Using VASP 6.6.1 at the PBEsol level, we obtain the transverse speed of sound, shear modulus and linear thermal expansion coefficient at 300 K of 15 crystals of three elements, listed in the table. We take the mean atomic mass directly from the formula, not from the calculations.

| crystal | structure | transverse speed of sound (km/s) | shear modulus (GPa) | linear thermal expansion at 300 K (×10⁻⁶/K) | mean atomic mass (u) |
|---|---|---|---|---|---|
| CsRbBr2 | P4/mmm | 1.3 | 6 | 39.8 | 94.5 |
| Cd4Te3S | P-43m | 1.6 | 15 | 5.0 | 108.1 |
| Mg2TeSe | I-42d | 1.9 | 13 | 3.7 | 63.8 |
| Zn2CdO3 | I-4m2 | 2.2 | 29 | 2.9 | 48.5 |
| TiNbMo2 | Heusler | 2.4 | 50 | 6.9 | 83.2 |
| NiIr3Si8 | Pm-3m | 2.4 | 47 | 7.2 | 71.7 |
| La4TeS3 | Pm-3m | 2.5 | 38 | 11.3 | 97.4 |
| HfWSi | Pnma | 2.9 | 115 | 5.9 | 130.1 |
| Al2NiCu | R3m | 3.1 | 54 | 16.2 | 44.1 |
| LiMgAs | half-Heusler | 3.5 | 37 | 15.3 | 35.4 |
| LiCo2Ge | Heusler | 3.7 | 105 | 10.8 | 49.4 |
| Ca2NCl | R-3m | 3.8 | 42 | 15.6 | 32.4 |
| Li2SiO3 | Cmc2_1 | 4.5 | 50 | 12.2 | 15.0 |
| Ti3GaN4 | Pm-3m | 4.9 | 139 | 8.2 | 33.7 |
| AlHO2 | Pmn2_1 | 6.5 | 151 | 6.6 | 15.0 |

AlHO2 gives the highest transverse speed of sound, 6.5 km/s. At the other end, CsRbBr2 gives 1.3 km/s. The table shows a tendency for the shear modulus to increase with the transverse speed of sound. A case that does not fit is the comparison of LiMgAs (transverse speed of sound 3.5 km/s, shear modulus 37 GPa) with TiNbMo2 (transverse speed of sound 2.4 km/s, shear modulus 50 GPa), where the higher transverse speed of sound is accompanied by a lower shear modulus. Ca2NCl and HfWSi contradict the tendency too. The transverse speed of sound is 3.8 km/s for Ca2NCl and 2.9 km/s for HfWSi, so Ca2NCl has the higher transverse speed of sound, yet the shear modulus of Ca2NCl, at 42 GPa, is lower than the value of 115 GPa for HfWSi. Averaging over the 3 crystals that contain oxygen, we obtain a transverse speed of sound of 4.4 km/s. The remaining crystals average 2.8 km/s.